# Calculated minimum optical phonon frequency and volume per atom of crystals that contain selenium

For 9 crystals that contain selenium, we calculated the minimum optical phonon frequency and volume per atom with PET-OMAD-S+D3(BJ), using UPET, and the results are collected in the table below.

```
crystal      structure  min. optical phonon at Γ (cm⁻¹)  volume per atom (Å³)
Cd2TeSe          P-4m2                             30.0                 30.03
RbZn2AsSe        I-4m2                            -32.2                 26.91
SnBiSbSe4        I-4m2                            -98.7                 26.53
ZnCd3Se4          P2_1                             29.4                 25.72
Zn2TeSe            R3m                             41.1                 24.30
Zn2Cd4Se3S3       P3m1                             23.9                 23.72
W2Mo2TeSe7          Pm                             31.8                 19.30
Be3CdSe3S          R3m                             78.2                 18.17
GaBiSeO6          P312                            104.9                 11.82
```

Of all the entries, GaBiSeO6 reaches the highest minimum optical phonon frequency, 104.9 cm⁻¹, whereas SnBiSbSe4 shows the lowest, -98.7 cm⁻¹. There is a broad tendency for the minimum optical phonon frequency to be lower in crystals whose volume per atom is larger. Compare Cd2TeSe with SnBiSbSe4. The volume per atom is larger for Cd2TeSe (30.03 Å³ against 26.53 Å³), but the minimum optical phonon frequency of Cd2TeSe is higher (30.0 cm⁻¹ against -98.7 cm⁻¹). Where the table lists a negative phonon frequency, this should be read as an imaginary frequency, which means the structure is not stable in this form. The calculations do not establish that every crystal listed here can be made, and a few of them exist only on paper.